## Computed Fermi velocity, density and lattice parameter a of selected crystals with the bcc structure

The table below lists the Fermi velocity, density and lattice parameter a of 6 crystals with the bcc structure, calculated with vdW-DF-cx in VASP 6.6.1.

| crystal | mean Fermi velocity (×10⁵ m/s) | density (g/cm³) | a (Å) |
|---|---|---|---|
| Ti | 3.104 | 4.810 | 3.21 |
| Nb | 5.612 | 8.658 | 3.29 |
| Ta | 6.095 | 16.923 | 3.29 |
| Mo | 7.934 | 10.359 | 3.13 |
| W | 8.253 | 19.475 | 3.15 |
| Au | 14.036 | 19.031 | 3.25 |

- In general, the Fermi velocity tends to be higher where the density is higher, though not in every case.
- For Ta (density 16.923 g/cm³, Fermi velocity 6.095 ×10⁵ m/s) and Mo (density 10.359 g/cm³, Fermi velocity 7.934 ×10⁵ m/s), the tendency fails: the higher density belongs to Ta, yet its Fermi velocity is lower.
- Au shows the highest Fermi velocity in the table (14.036 ×10⁵ m/s), while the lowest belongs to Ti (3.104 ×10⁵ m/s).